For 10 crystals of three elements, the net spin moments per atom listed here come from calculations with TPSS, carried out in VASP. Before these calculations, the crystal structures had been relaxed with a different method, r2SCAN. The mean atomic mass shown alongside follows from the formula alone and is not a calculated result.

```json
[
  {"crystal": "NiRh2O4", "structure": "spinel", "net moment per atom (μB)": 0.00, "mean atomic mass (u)": 47},
  {"crystal": "MnRh2O4", "structure": "spinel", "net moment per atom (μB)": 0.00, "mean atomic mass (u)": 46},
  {"crystal": "TiTaO4", "structure": "I-4m2", "net moment per atom (μB)": 0.13, "mean atomic mass (u)": 49},
  {"crystal": "MgMn4S6", "structure": "R-3", "net moment per atom (μB)": 0.17, "mean atomic mass (u)": 40},
  {"crystal": "Al7Co5Pt2", "structure": "P2/m", "net moment per atom (μB)": 0.19, "mean atomic mass (u)": 62},
  {"crystal": "TiBO3", "structure": "R-3c", "net moment per atom (μB)": 0.20, "mean atomic mass (u)": 21},
  {"crystal": "LiNiO2", "structure": "R-3m", "net moment per atom (μB)": 0.25, "mean atomic mass (u)": 24},
  {"crystal": "Ti3Cr2N5", "structure": "C2/m", "net moment per atom (μB)": 0.37, "mean atomic mass (u)": 32},
  {"crystal": "Hf3VCo4", "structure": "Im-3m", "net moment per atom (μB)": 0.65, "mean atomic mass (u)": 103},
  {"crystal": "Co4PtGe", "structure": "P-6m2", "net moment per atom (μB)": 1.00, "mean atomic mass (u)": 84}
]
```

Taken as a group, the 3 crystals that contain cobalt reach an average net spin moment per atom of 0.61 μB, whereas the rest average 0.16 μB. The net spin moment per atom and the mean atomic mass show no clear connection in this table.